The table below lists density, band gap and volume per atom for 10 crystals that contain aluminium, all calculated with optPBE-vdW in VASP 6.6.1.

| crystal | structure | density (g/cm³) | band gap (eV) | volume per atom (Å³) |
|---|---|---|---|---|
| Al2BAs3 | Imm2 | 3.942 | 0.9 | 20.327 |
| Ti2AlC | P6_3/mmc | 3.969 | 0.0 | 14.091 |
| AlN | P4_2/mnm | 3.065 | 3.9 | 11.104 |
| AlAgTe2 | I-42d | 5.092 | 1.0 | 31.798 |
| Zn2AlAuTe4 | I-42m | 5.868 | 0.5 | 30.600 |
| BaAl3Cu | I4mm | 4.171 | 0.0 | 22.439 |
| AlSiS | R-3m | 2.178 | 1.1 | 22.139 |
| AlSiTe | R-3m | 3.584 | 1.1 | 28.208 |
| AlWS4 | Cmmm | 4.816 | 0.0 | 19.484 |
| LiAlS2 | I-42d | 2.027 | 3.7 | 20.079 |

If you compare crystals two at a time, the one with the higher density mostly has the smaller band gap. Look at AlAgTe2 and Ti2AlC to see that the rule is not strict: AlAgTe2 has a higher density (5.092 g/cm³ against 3.969 g/cm³), but a larger band gap (1.0 eV against 0.0 eV). A further counterexample: Zn2AlAuTe4 has a higher density than BaAl3Cu, 5.868 g/cm³ compared with 4.171 g/cm³, and still its band gap (0.5 eV) is larger than that of BaAl3Cu (0.0 eV). Of all entries, Zn2AlAuTe4 has the highest density, at 5.868 g/cm³, and LiAlS2 the lowest, at 2.027 g/cm³. Taking the 3 crystals that contain tellurium on their own gives a mean density of 4.848 g/cm³, against 3.453 g/cm³ for the others.